The table lists the distance to the site's neighbours and maximum gap near the Fermi level of 14 point defects in crystals that contain zinc, calculated with r2SCAN in VASP.

\begin{tabular}{lrrrr}
\hline
crystal & crystal structure & defect & mean distance to neighbours (Å) & max. gap near the Fermi level (eV) \\
\hline
TiZnO3 & R-3 & Bi-doped, cell of 40 atoms & 2.225 & 1.553 \\
Mg3Zn2CdO6 & P3m1 & In-doped, cell of 36 atoms & 2.110 & 0.760 \\
Rb3KZnP2 & R3m & 12.5\% Se & 2.322 & 0.888 \\
ZnIn4CdO8 & F-43m & Cl-doped, cell of 28 atoms & 2.610 & 1.430 \\
Mg7ZnO8 & P2/m & As-doped, cell of 32 atoms & 2.356 & 1.707 \\
Mg2ZnCdTe4 & Cm & 25\% In & 2.953 & 0.943 \\
MgZnTe2 & P-4m2 & As-doped, cell of 32 atoms & 2.493 & 2.000 \\
MgZn4O5 & R3m & 8.33\% Ga & 1.888 & 1.093 \\
Zn4GeSnO8 & F-43m & Cd-doped, cell of 28 atoms & 2.253 & 1.434 \\
ZnGeN2 & R-3m & Li-doped, cell of 28 atoms & 2.243 & 1.698 \\
CaZn2P2 & P-3m1 & Ge-doped, cell of 30 atoms & 2.477 & 0.843 \\
Cu2ZnSnSe4 & I-4 & Ga-doped, cell of 32 atoms & 2.440 & 0.252 \\
MgZn3O4 & P3m1 & Li-doped, cell of 32 atoms & 1.982 & 1.909 \\
ZnO & rock salt & 6.25\% N & 2.096 & 1.316 \\
\hline
\end{tabular}

The largest distance to the site's neighbours in the table belongs to Mg2ZnCdTe4 with 25% In, at 2.953 Å, and the smallest distance to the site's neighbours to MgZn4O5 with 8.33% Ga, at 1.888 Å. The maximum gap near the Fermi level does not follow the distance to the site's neighbours in any clear way here.